The table below lists the outward shift of the neighbours, gap between filled and empty levels and defect formation energy of 10 point defects in crystals that contain carbon, all of which were calculated with PBEsol in VASP 6.6.1.

```json
[
  {"crystal": "Si4SnC5", "crystal structure": "R3m", "defect": "Si vacancy (site 1 of 4), cell of 39 atoms", "mean outward shift of neighbours (Å)": 0.24, "gap between filled and empty levels (eV)": 0.00, "defect formation energy (eV)": 7.398},
  {"crystal": "Si5PbC6", "crystal structure": "Cm", "defect": "Si vacancy (site 4 of 5), cell of 23 atoms", "mean outward shift of neighbours (Å)": 0.23, "gap between filled and empty levels (eV)": 0.08, "defect formation energy (eV)": 5.604},
  {"crystal": "MgH4C4O4", "crystal structure": "C2", "defect": "O vacancy (site 1 of 2), cell of 25 atoms", "mean outward shift of neighbours (Å)": -0.13, "gap between filled and empty levels (eV)": 2.38, "defect formation energy (eV)": 4.961},
  {"crystal": "GeSiC2", "crystal structure": "P-4m2", "defect": "C vacancy (next to 4 Si), cell of 31 atoms", "mean outward shift of neighbours (Å)": -0.03, "gap between filled and empty levels (eV)": 0.00, "defect formation energy (eV)": 4.163},
  {"crystal": "Si5SnC6", "crystal structure": "C2", "defect": "C-on-Si antisite (site 1 of 3), cell of 36 atoms", "mean outward shift of neighbours (Å)": -0.22, "gap between filled and empty levels (eV)": 1.29, "defect formation energy (eV)": 3.999},
  {"crystal": "BaC2S2N2", "crystal structure": "C2/c", "defect": "N vacancy, cell of 27 atoms", "mean outward shift of neighbours (Å)": -0.81, "gap between filled and empty levels (eV)": 0.15, "defect formation energy (eV)": 3.618},
  {"crystal": "SiC", "crystal structure": "wurtzite", "defect": "C-on-Si antisite, cell of 36 atoms", "mean outward shift of neighbours (Å)": -0.21, "gap between filled and empty levels (eV)": 2.12, "defect formation energy (eV)": 3.048},
  {"crystal": "MgAl2C2", "crystal structure": "P-3m1", "defect": "Mg-on-Al antisite, cell of 30 atoms", "mean outward shift of neighbours (Å)": 0.10, "gap between filled and empty levels (eV)": 0.00, "defect formation energy (eV)": 2.096},
  {"crystal": "CsBC7", "crystal structure": "Amm2", "defect": "Cs vacancy, cell of 35 atoms", "mean outward shift of neighbours (Å)": -0.03, "gap between filled and empty levels (eV)": 0.00, "defect formation energy (eV)": 1.929},
  {"crystal": "SiSnC2", "crystal structure": "P3m1", "defect": "C vacancy (next to 1 Si), cell of 31 atoms", "mean outward shift of neighbours (Å)": 0.03, "gap between filled and empty levels (eV)": 0.00, "defect formation energy (eV)": 0.764}
]
```

A general tendency emerges from the data, in that a smaller outward shift of the neighbours is usually found in crystals with a larger gap between filled and empty levels. Not all crystals follow the trend, as the Si vacancy in Si5PbC6 and the C vacancy in GeSiC2 show. The gap between filled and empty levels is larger for the Si vacancy in Si5PbC6 (0.08 eV versus 0.00 eV), but the outward shift of the neighbours of the Si vacancy in Si5PbC6, 0.23 Å, is larger than that of the C vacancy in GeSiC2, -0.03 Å. Energies of the defects are given for neutral defects and for exchange of atoms with the pure elements.